The numbers below are calculated, not measured: defect formation energy and density of states near the Fermi level for 11 point defects in crystals that contain nickel, obtained with PBE in Quantum ESPRESSO.

| crystal | crystal structure | defect | defect formation energy (eV) | DOS within 0.4 eV of the Fermi level (states/eV per atom) |
|---|---|---|---|---|
| Al4Ni2AgRu | R-3m | Ru-on-Ni antisite, cell of 32 atoms | -0.3 | 0.344 |
| Co3NiSi8 | Pm-3m | Ni-on-Si antisite, cell of 24 atoms | 1.1 | 0.408 |
| Ni2Pt | CdI2 type | Ni-on-Pt antisite, cell of 27 atoms | 0.0 | 1.485 |
| NiSi2 | fluorite | Ni vacancy, cell of 23 atoms | 2.3 | 0.299 |
| SrNi2As2 | I4/mmm | Ni vacancy, +1.2% biaxial strain in the (001) plane, cell of 24 atoms | 0.5 | 0.636 |
| Ni | fcc | Ni interstitial, cell of 28 atoms | 5.6 | 1.488 |
| Li2MnNiO4 | I-4m2 | Ni-on-Mn antisite, cell of 32 atoms | 2.4 | 0.258 |
| LuNi4Sn | F-43m | Lu-on-Ni antisite, cell of 24 atoms | 1.1 | 0.826 |
| KNi2Se2 | I4/mmm | K vacancy, cell of 24 atoms | 1.5 | 1.154 |
| Ti2TaAl11Ni2 | P4mm | Ni vacancy (next to 12 Al), cell of 31 atoms | 2.2 | 0.435 |
| Ni3N | P6_322 | N interstitial, cell of 25 atoms | 3.2 | 0.619 |

If you sort by defect formation energy, the Ni interstitial in Ni comes out on top with 5.6 eV and the Ru-on-Ni antisite in Al4Ni2AgRu at the bottom with -0.3 eV. Density of states near the Fermi level and defect formation energy don't seem to be connected in any obvious way here.

All defects here are neutral. Their energies refer to atoms exchanged with the pure elements.